**Point defects in crystals that contain sulfur compared by distance to the site's neighbours, change in volume per atom and maximum gap near the Fermi level**

Below, distance to the site's neighbours, change in volume per atom and maximum gap near the Fermi level for 12 point defects in crystals that contain sulfur. All of it was calculated in SIESTA 5.4.2 at the LDA level.

| crystal | crystal structure | defect | mean distance to neighbours (Å) | change in volume (%) | max. gap near the Fermi level (eV) |
|---|---|---|---|---|---|
| ZnS | R3m | 5% C | 1.98 | -2.329 | 2.2 |
| Zn4SeS3 | Pm | 8.33% Cl | 2.48 | 2.117 | 1.9 |
| TaCu3S4 | P-43m | Cd-doped, cell of 32 atoms | 2.54 | 2.280 | 1.7 |
| BiSBr | Pnma | 12.5% Pb | 2.91 | -0.505 | 1.5 |
| NbCu3S4 | P-43m | 12.5% P | 2.32 | 0.102 | 1.4 |
| Zn3TeSeS | P3m1 | P-doped, cell of 24 atoms | 2.26 | -1.425 | 0.8 |
| YBi2SbS6 | Cm | 8.33% Br | 3.06 | 2.823 | 0.7 |
| Zn3CdSe2S2 | P3m1 | 8.33% In | 2.60 | 2.968 | 0.6 |
| Zn3HgSe2S2 | Amm2 | 12.5% Sb | 2.58 | 2.135 | 0.6 |
| Cd5Se2S3 | R3m | 11.1% Cl | 2.73 | 1.922 | 0.5 |
| CuInS2 | I-42d | Pb-doped, cell of 32 atoms | 2.77 | 5.369 | 0.3 |
| Ag3SbS3 | R3c | N-doped, cell of 28 atoms | 2.11 | -3.116 | 0.2 |

YBi2SbS6 with 8.33% Br has the largest distance to the site's neighbours in the table, 3.06 Å, while ZnS with 5% C has the smallest, 1.98 Å. Crystals with a larger change in volume per atom tend to have a larger distance to the site's neighbours as well, though not in every case. Cd-doped TaCu3S4 breaks this: its change in volume per atom is larger than that of BiSBr with 12.5% Pb, 2.280 % against -0.505 %, yet its distance to the site's neighbours is smaller, 2.54 Å against 2.91 Å.